Calculated maximum shift of a host atom, defect formation energy and outward shift of the neighbours for point defects in crystals that contain oxygen

For each of 8 point defects in crystals that contain oxygen, the maximum shift of a host atom, defect formation energy and outward shift of the neighbours were calculated with LDA, using the unnamed code, and are entered in the table.

```
crystal,crystal structure,defect,max. shift of a host atom (Å),defect formation energy (eV),mean outward shift of neighbours (Å)
Ba2I2O,Ibam,"I vacancy, cell of 29 atoms",0.096,4.008,-0.020
Ba2ZrTiO6,P4mm,"O vacancy (next to 2 Zr), cell of 39 atoms",0.097,7.036,0.017
Hf3Ti3N4O6,Amm2,"Hf-on-Ti antisite (next to 3 N and 3 O), cell of 48 atoms",0.117,-0.967,0.072
KCoO2,P4/nmm,"K vacancy, cell of 31 atoms",0.121,3.035,0.071
La3LuO6,Cm,"O vacancy (site 5 of 6), cell of 29 atoms",0.158,7.126,0.012
Sr2TiNbO6,P4/mmm,"O vacancy (next to 1 Nb and 1 Ti), cell of 29 atoms",0.166,6.740,-0.012
LiTiPO5,Pnma,"O vacancy (site 1 of 4), cell of 31 atoms",0.227,5.022,-0.215
TiIrO4,Cmmm,"Ir vacancy, cell of 23 atoms",0.254,3.766,0.171
```

No clear trend links the outward shift of the neighbours to the maximum shift of a host atom here.

Neutral defects only, with energies taken relative to the pure elements as the source and sink of atoms.